For 13 crystals of space group Pmm2, we calculated the mean nearest-neighbour distance, formation energy, density and net spin moment per atom with PBEsol, using VASP. The results are given below.

```
crystal      mean nearest-neighbour distance (Å)  formation energy (eV/atom)  density (g/cm³)  net moment per atom (μB)
FeAg3                                       2.73                       0.300            10.14                      0.73
La4Mn3FeSi4                                 2.57                      -0.544             6.26                      0.44
Fe3CoNi4Pt4                                 2.57                      -0.149            13.89                      1.20
Fe2CoCu3Pt2                                 2.48                      -0.020            12.65                      1.05
VMnNi6                                      2.46                      -0.159             8.86                      0.45
Fe4Co3Ni                                    2.45                       0.068             8.81                      1.89
FeCoNi2                                     2.45                      -0.056             9.12                      1.37
Co3Ni3Cu2                                   2.43                       0.078             9.38                      0.81
VAuSeO                                      2.14                      -0.676             8.73                      0.17
KLiMn2O4                                    1.98                      -1.705             3.77                      1.00
ScTiSb2O6                                   1.97                      -2.217             5.38                      0.06
ZrTi2NbO8                                   1.97                      -3.015             5.53                      0.06
TaNbV2O8                                    1.86                      -2.505             3.94                      0.33
```

A higher density is, in most cases, accompanied by a larger mean nearest-neighbour distance. Co3Ni3Cu2 departs from this trend. Its density is higher than that of La4Mn3FeSi4 (9.38 g/cm³ against 6.26 g/cm³), yet its mean nearest-neighbour distance is smaller (2.43 Å against 2.57 Å). The mean nearest-neighbour distance is largest for FeAg3 (2.73 Å) and smallest for TaNbV2O8 (1.86 Å).